We calculated the maximum gap near the Fermi level and distance to the site's neighbours of 6 point defects in crystals that contain nitrogen with PBE in VASP 6.6.1. The table collects the results.

```
crystal	crystal structure	defect	max. gap near the Fermi level (eV)	mean distance to neighbours (Å)
YSc2In2N5	R-3m	Pb-doped, cell of 30 atoms	0.6	2.47
AlGa4InN6	P3m1	P-doped, cell of 48 atoms	0.8	2.21
Si3Ge3N8	R-3m	O-doped, cell of 28 atoms	1.6	2.03
AlGa2N3	P3m1	16.7% Sn	1.7	2.16
Si3N4	I-43d	6.25% C	2.4	1.83
BN	zinc blende	12.5% Zn	3.5	1.81
```

Of all entries, Pb-doped YSc2In2N5 has the largest distance to the site's neighbours and BN with 12.5% Zn the smallest distance to the site's neighbours, with 2.47 Å and 1.81 Å. In general, the distance to the site's neighbours is smaller for crystals whose maximum gap near the Fermi level is larger. Compared with O-doped Si3Ge3N8, AlGa2N3 with 16.7% Sn has the larger maximum gap near the Fermi level (1.7 eV against 1.6 eV), yet its distance to the site's neighbours is larger, at 2.16 Å against 2.03 Å.